### Crystals of space group P-42m: formation energy, elastic constant C13 and elastic constant C33

Calculations with MACE-MPA-0 in MACE 0.3.16 gave the formation energy, elastic constant C13 and elastic constant C33 of 8 crystals of space group P-42m, which are listed here.

```
crystal     formation energy (eV/atom)  C13 (GPa)  C33 (GPa)
AlGaIn2N4                       −0.425     106.30      181.7
CaCdHg6S8                       −0.411      41.85       56.2
AlGaIn2P4                       −0.366      63.88      114.9
AlGaIn2As4                      −0.311      50.40       82.2
Ga2FeTe4                        −0.206      27.00       45.7
AlGaIn2Sb4                      −0.137      37.69       63.6
Au8SO3                          −0.030      71.53       80.5
Si14GeC                          0.096      57.49      111.5
```

Of the crystals listed, Si14GeC has the highest formation energy (0.096 eV/atom) and AlGaIn2N4 the lowest formation energy (−0.425 eV/atom). Within this set, the formation energy does not follow the elastic constant C33 in any clear way. The mean formation energy is −0.289 eV/atom among the 5 crystals that contain gallium and −0.115 eV/atom among the others.